The surface energy and mean nearest-neighbour distance of films with (10-11) faces

Calculations with PBEsol in VASP 6.6.1 have given us the surface energy and mean nearest-neighbour distance of 9 films with (10-11) faces, which are set out in the table below.

| crystal | crystal structure | film | surface energy (J/m²) | mean nearest-neighbour distance (Å) |
|---|---|---|---|---|
| Mg3Cd(10-11) | P6_3/mmc | 11.0 Å | 0.85 | 3.026 |
| Pd2Pt3(10-11) | R-3m | 4.8 Å | 2.08 | 2.571 |
| Ca2P(10-11) | R-3m | 7.1 Å | 0.57 | 2.745 |
| MgAl2(10-11) | P-3m1 | 5.1 Å | 0.79 | 2.742 |
| Al4Ag(10-11) | R-3m | 10.0 Å | 1.04 | 2.689 |
| AlGaO3(10-11) | R-3 | 4.0 Å | 1.28 | 1.833 |
| Te(10-11) | P3_221 | 8.4 Å | 0.36 | 2.856 |
| Ag(10-11) | R-3m | 12.3 Å | 1.03 | 2.830 |
| Ni(10-11) | hcp | 7.5 Å | 2.41 | 2.408 |

There is a general tendency for the mean nearest-neighbour distance to be smaller where the surface energy is higher, even if not every crystal follows it. Against this trend, Mg3Cd(10-11) combines a higher surface energy than Ca2P(10-11) (0.85 J/m² versus 0.57 J/m²) with a mean nearest-neighbour distance that is larger (3.026 Å versus 2.745 Å). Ag(10-11) and MgAl2(10-11) form a further exception: Ag(10-11) has the higher surface energy of the two (1.03 J/m² against 0.79 J/m²), yet its mean nearest-neighbour distance of 2.830 Å is larger than the 2.742 Å of MgAl2(10-11). The largest mean nearest-neighbour distance in the table belongs to Mg3Cd(10-11) (3.026 Å), and the smallest to AlGaO3(10-11) (1.833 Å).